Table of Young's modulus and electronic permittivity for crystals with the half-Heusler structure

For 6 crystals with the half-Heusler structure, the Young's modulus and electronic permittivity were calculated with PBE in Quantum ESPRESSO 7.5. The results follow.

```
crystal  Young's modulus (GPa)  electronic relative permittivity
TiNiSi                   233.7                            21.511
TaFeSb                   228.1                            21.425
ZrPtGe                   158.0                            17.781
HfPtSi                   171.1                            15.608
LiZnP                    121.0                             9.998
NaBeAs                    61.8                             9.974
```

The electronic permittivity and the Young's modulus broadly increase together across the table. Compare ZrPtGe and HfPtSi. The electronic permittivity is higher for ZrPtGe (17.781) than for HfPtSi (15.608), while the Young's modulus is lower for ZrPtGe (158.0 GPa) than for HfPtSi (171.1 GPa). The highest electronic permittivity in the table belongs to TiNiSi (21.511), the lowest to NaBeAs (9.974).